### Calculated shear modulus, mean nearest-neighbour distance, band gap and Poisson's ratio across crystals of two elements

The table below lists shear modulus, mean nearest-neighbour distance, band gap and Poisson's ratio for 11 crystals of two elements, all calculated with vdW-DF2 in SIESTA.

| crystal | shear modulus (GPa) | mean nearest-neighbour distance (Å) | band gap (eV) | Poisson's ratio |
|---|---|---|---|---|
| AlN (rock salt) | 180 | 2.076 | 4.2 | 0.167 |
| ScN (rock salt) | 140 | 2.298 | 0.2 | 0.187 |
| Li3Au (Fm-3m) | 13 | 2.742 | 0.0 | 0.343 |
| Li3Zn (Fm-3m) | 8 | 2.744 | 0.0 | 0.352 |
| Li3Ag (Fm-3m) | 9 | 2.793 | 0.0 | 0.371 |
| NaCl (rock salt) | 18 | 2.849 | 5.0 | 0.246 |
| Li3Cd (Fm-3m) | 8 | 2.861 | 0.0 | 0.366 |
| CaTe (zinc blende) | 3 | 3.082 | 2.9 | 0.456 |
| KCl (rock salt) | 12 | 3.162 | 4.9 | 0.278 |
| RbCl (rock salt) | 12 | 3.309 | 4.6 | 0.280 |
| CsCl (rock salt) | 11 | 3.469 | 4.5 | 0.297 |

As a rule, crystals with a higher shear modulus here have a lower Poisson's ratio, though not every pair follows it. The tendency does not hold for Li3Au compared with KCl. Although the shear modulus of Li3Au is higher, at 13 GPa against 12 GPa, its Poisson's ratio of 0.343 is higher than the 0.278 of KCl. Here the Poisson's ratio increases step by step as one element moves down its group: NaCl 0.246, KCl 0.278, RbCl 0.280, CsCl 0.297.